I calculated the Young's modulus and bulk modulus of 13 crystals of space group Cm that contain sulfur with PET-MAD-S 1.6+D3(BJ), using UPET 0.3.1, and the values are collected in the table below.

```
crystal      Young's modulus (GPa)  bulk modulus (GPa)
Mg5PbSe3S3                      31                  48
Cd6TeSe2S3                      39                  53
Sb6Te4Se4S                      46                  30
Ge2Sn2Se7S                      46                  38
CaCu2SiSeS3                     47                  65
Ga3Se2S                         50                  34
Hf2TiSnS8                       57                  37
Hf2SeS3                         58                  36
PtSn3Se2S6                      61                  42
TiSn3Se2S6                      70                  47
Mo4TeSe4S3                      72                  43
W2MoSe2S4                       89                  54
WMoTe2S2                        91                  52
```

I get the highest Young's modulus for WMoTe2S2 (91 GPa) and the lowest Young's modulus for Mg5PbSe3S3 (31 GPa). In this table, Young's modulus does not follow bulk modulus in any consistent direction.

I should add that these calculations say nothing about whether every one of these crystals can be made. Some are known only on paper.